Results for point defects in crystals that contain silicon: change in volume per atom and distance to the site's neighbours

The table below lists the change in volume per atom and distance to the site's neighbours of 13 point defects in crystals that contain silicon, all calculated with GFN1-xTB in tblite.

| crystal | crystal structure | defect | change in volume (%) | mean distance to neighbours (Å) |
|---|---|---|---|---|
| Si7Ge3Sn2 | P3m1 | P-doped, cell of 36 atoms | −0.7 | 2.473 |
| SiC | P6_3mc | 25% N, −1.5% biaxial strain in the (0001) plane | 1.4 | 1.957 |
| Si3Ge | R3m | 2.08% Ga, +1% biaxial strain in the (0001) plane | 0.4 | 2.482 |
| Si7Sn | I-42m | Sb-doped, cell of 32 atoms | −0.4 | 2.667 |
| Si2Ge3Sn | I-4m2 | Sb-doped, cell of 30 atoms | 0.0 | 2.642 |
| SiGe | Amm2 | 6.25% Al, −1.2% biaxial strain in the (100) plane | 0.4 | 2.475 |
| Si2GeSn | P3m1 | 5.56% Ga | 0.7 | 2.557 |
| SiSn | P-6m2 | 5.56% Pb | 0.1 | 2.727 |
| Si5Sn | P-3m1 | 2.5% P | −0.6 | 2.430 |
| Si5Ge3 | Cm | 8.33% Bi | 1.4 | 2.690 |
| Co3RhSi4 | R3 | Ir-doped, +1.6% biaxial strain in the (0001) plane, cell of 32 atoms | 0.2 | 2.662 |
| Si2Sn | P3m1 | 12.5% Sb | −0.9 | 2.607 |
| SiGe7 | R3m | P-doped, cell of 32 atoms | −0.2 | 2.528 |

We looked for a connection between distance to the site's neighbours and change in volume per atom in these data but found none that is clear. In distance to the site's neighbours, Si5Ge3 with 8.33% Bi and Ir-doped Co3RhSi4 hardly differ (2.690 Å and 2.662 Å). In change in volume per atom, on the other hand, they are clearly different (1.4 % and 0.2 %).